For 8 crystals of space group P2_1 that contain silicon the table gives lattice parameter b, mean nearest-neighbour distance and density, each value calculated at the MACE-MPA-0+D3(BJ) level with MACE 0.3.16.

| crystal | b (Å) | mean nearest-neighbour distance (Å) | density (g/cm³) |
|---|---|---|---|
| CaLiSiHO4 | 6.625 | 1.59 | 2.689 |
| NaCaSiHO4 | 7.061 | 1.63 | 2.766 |
| SiGeN2O | 4.991 | 1.70 | 3.736 |
| SiGeSn2O8 | 4.555 | 1.88 | 6.176 |
| Co2SiGe | 4.469 | 2.32 | 8.106 |
| CoIrSi2 | 4.555 | 2.34 | 10.818 |
| NiRuSi2 | 4.587 | 2.34 | 7.620 |
| PtRuSiGe | 4.827 | 2.52 | 11.905 |

On the whole, the higher the density, the smaller the lattice parameter b, as a rule rather than without fail. Compare PtRuSiGe with SiGeSn2O8. The density is higher for PtRuSiGe (11.905 g/cm³ against 6.176 g/cm³), but the lattice parameter b of PtRuSiGe is larger (4.827 Å against 4.555 Å).

NaCaSiHO4 comes out with the largest lattice parameter b in the table, 7.061 Å, while Co2SiGe has the smallest, 4.469 Å. If you split the table, the 4 crystals that contain oxygen come to a mean lattice parameter b of 5.808 Å, and the rest to 4.609 Å.